Below are the phonon-limited resistivity at 300 K and volume per atom of 7 crystals that contain nitrogen. None of these numbers comes from experiment. They were all calculated in the unnamed code at the r2SCAN level.

```json
[
  {"crystal": "V3CN2", "structure": "Amm2", "resistivity from phonons at 300 K (μΩ cm)": 26.3, "volume per atom (Å³)": 9.383},
  {"crystal": "Ta3VCN3", "structure": "P3m1", "resistivity from phonons at 300 K (μΩ cm)": 32.9, "volume per atom (Å³)": 10.422},
  {"crystal": "HfTaVN3", "structure": "P-6", "resistivity from phonons at 300 K (μΩ cm)": 53.3, "volume per atom (Å³)": 10.976},
  {"crystal": "HfTa2NbN4", "structure": "Pmm2", "resistivity from phonons at 300 K (μΩ cm)": 31.6, "volume per atom (Å³)": 11.052},
  {"crystal": "TiMoN", "structure": "Imma", "resistivity from phonons at 300 K (μΩ cm)": 49.3, "volume per atom (Å³)": 11.984},
  {"crystal": "TiTaN", "structure": "P3m1", "resistivity from phonons at 300 K (μΩ cm)": 19.9, "volume per atom (Å³)": 12.783},
  {"crystal": "ZrNbN", "structure": "P3m1", "resistivity from phonons at 300 K (μΩ cm)": 30.1, "volume per atom (Å³)": 14.875}
]
```

Which crystal has the largest volume per atom? It is ZrNbN, at 14.875 Å³. The smallest belongs to V3CN2, at 9.383 Å³. In this table, knowing the volume per atom of a crystal tells you little about its phonon-limited resistivity at 300 K. The two are not clearly linked. A similar volume per atom does not mean a similar phonon-limited resistivity at 300 K. HfTaVN3 and HfTa2NbN4 show this. The volume per atom is 10.976 Å³ against 11.052 Å³, but the phonon-limited resistivity at 300 K is 53.3 μΩ cm against 31.6 μΩ cm.